Maximum atomic spin moment and maximum gap near the Fermi level of point defects in crystals that contain magnesium

The table below lists the maximum atomic spin moment and maximum gap near the Fermi level of 11 point defects in crystals that contain magnesium, as calculated with HSE06 in VASP. The geometries entering the workflow had already been relaxed using r2SCAN, not the method of the property calculations.

| crystal | crystal structure | defect | max. spin moment of an atom (μB) | max. gap near the Fermi level (eV) |
|---|---|---|---|---|
| KMgF3 | cubic perovskite | K vacancy, cell of 39 atoms | 0.0 | 9.46 |
| MgSiO3 | Cmcm | B-doped, cell of 60 atoms | 0.6 | 5.01 |
| Mg3Te2Se | I-4m2 | 6.67% Mn | 4.5 | 2.91 |
| Mg3SeS2 | P3m1 | P-doped, cell of 24 atoms | 0.3 | 2.74 |
| MgZn5O6 | C222 | Cu-doped, cell of 24 atoms | 0.8 | 2.68 |
| Mg3MoN4 | Pmn2_1 | Ag-doped, cell of 32 atoms | 0.3 | 2.68 |
| MgZnSe2 | P3m1 | 11.1% Ga | 0.2 | 2.10 |
| MgCN2 | R-3m | far pair of Ge dopants, cell of 64 atoms | 0.3 | 1.75 |
| MgH2 | rutile | Cu-doped, cell of 48 atoms | 0.5 | 1.61 |
| MgIn2O4 | spinel | In vacancy, cell of 27 atoms | 0.4 | 1.50 |
| MgCu2SiS4 | Pmn2_1 | Sb-doped, cell of 32 atoms | 0.2 | 1.26 |

The values for maximum atomic spin moment and maximum gap near the Fermi level appear unrelated in this table.